For 17 crystals of space group Pm-3m that contain carbon, the density, lattice parameter a and formation energy were calculated with SevenNet-l3i5 using SevenNet, and the results are collected in the table below. No calculation was needed for the mean atomic mass, which is obtained from the formula.

```
crystal  density (g/cm³)  a (Å)  mean atomic mass (u)  formation energy (eV/atom)
YC6                4.162  4.005                    23                       1.549
V4CN3              6.089  4.127                    32                      -0.873
Ti3AlC             4.148  4.181                    37                      -0.665
Mn3AlC             6.128  3.808                    41                      -0.266
ZnCo3C             8.080  3.738                    51                      -0.072
GaNi3C             7.971  3.773                    52                      -0.110
Zr4C3N             6.638  4.700                    52                      -1.111
Sc3SnC             4.727  4.536                    53                      -0.810
Nb4CN3             7.952  4.463                    53                      -0.824
Co3SnC             9.000  3.843                    62                      -0.025
NdNi3C             8.556  4.010                    66                      -0.093
Y3GaC              5.005  4.871                    70                      -0.515
ScRh3C             8.774  4.106                    73                      -0.537
Hf4C3N            12.885  4.618                    96                      -1.254
Hf4CN3            13.419  4.563                    96                      -1.637
Ta4CN3            14.859  4.430                    97                      -0.839
ErRh3C            11.185  4.169                    98                      -0.574
```

If the crystals are compared in pairs, the one with the higher density usually also has the higher mean atomic mass. Compare ZnCo3C with Y3GaC: ZnCo3C has the higher density (8.080 g/cm³ against 5.005 g/cm³) but the lower mean atomic mass (51 u against 70 u). Although the atoms of Y3GaC are heavier, it is the less dense of the two because they take up more room: a volume per atom of 23.121 Å³ against 10.448 Å³ for ZnCo3C. Since density is the mean atomic mass divided by the volume per atom, this accounts for the difference. Mn3AlC likewise does not follow the trend when set against Sc3SnC. Its density is higher (6.128 g/cm³ versus 4.727 g/cm³), whereas its mean atomic mass is lower (41 u versus 53 u). Why is Sc3SnC less dense than Mn3AlC despite its heavier atoms? Its atoms occupy more room, 18.661 Å³ per atom compared with 11.045 Å³, and density is the mean atomic mass divided by the volume per atom. The series V4CN3 6.089 g/cm³, Nb4CN3 7.952 g/cm³, Ta4CN3 14.859 g/cm³ differs in one element only, taken successively down its group. Along it, the density rises each time.